## Crystals of space group Pmmm and their density of states near the Fermi level, lattice parameter a and density

Each row is one of 8 crystals of space group Pmmm. The columns give the density of states near the Fermi level, lattice parameter a and density. These are calculated values (vdW-DF-cx, SIESTA).

| crystal | DOS within 0.2 eV of the Fermi level (states/eV per atom) | a (Å) | density (g/cm³) |
|---|---|---|---|
| LiYAgP2 | 0.5 | 3.84 | 5.12 |
| ZrHf2NbSi4 | 0.5 | 3.80 | 7.95 |
| Hf2TiNbSi4 | 0.5 | 3.73 | 7.81 |
| ZrTi2VC4 | 0.3 | 3.08 | 5.68 |
| MnFeCoPd | 0.9 | 3.06 | 8.93 |
| Mn2NiPt | 0.6 | 2.89 | 11.34 |
| Zn2NiCu | 0.4 | 2.68 | 8.77 |
| Co2NiPt | 1.1 | 2.59 | 13.02 |

Compare the density and lattice parameter a columns. Mostly, where the density is higher, the lattice parameter a is smaller. The trend is not strict. For ZrHf2NbSi4 the density is 7.95 g/cm³, for ZrTi2VC4 it is 5.68 g/cm³. So ZrHf2NbSi4 has the higher density. But the lattice parameter a of ZrHf2NbSi4 (3.80 Å) is larger than that of ZrTi2VC4 (3.08 Å). The mean lattice parameter a is 2.72 Å for the 3 crystals that contain nickel. It is 3.50 Å for the remaining crystals.